Calculated volume per atom and Fermi velocity for crystals of two elements

The table lists volume per atom and Fermi velocity for 15 crystals of two elements, calculated with optB88-vdW in CP2K.

| crystal | structure | volume per atom (Å³) | mean Fermi velocity (×10⁵ m/s) |
|---|---|---|---|
| VN | WC type | 8.664 | 2.5 |
| TaB2 | P6/mmm | 9.198 | 8.5 |
| MoN | rock salt | 10.279 | 5.6 |
| AlRu | CsCl type | 13.560 | 5.4 |
| VPd2 | Immm | 14.465 | 3.8 |
| WMo | CsCl type | 15.920 | 6.4 |
| TaAl3 | I4/mmm | 16.012 | 3.4 |
| ScPd3 | Cu3Au type | 16.047 | 3.6 |
| ZnAl | R-3m | 16.230 | 14.0 |
| ScCu | CsCl type | 17.136 | 4.9 |
| Zr2Pd | I4/mmm | 20.286 | 4.0 |
| YAl | CsCl type | 23.457 | 5.5 |
| CaCd | CsCl type | 27.749 | 6.8 |
| LuTe | WC type | 28.051 | 3.6 |
| Rb3Sr | Cu3Au type | 78.461 | 4.6 |

The Fermi velocity and the volume per atom show no clear relation in this table.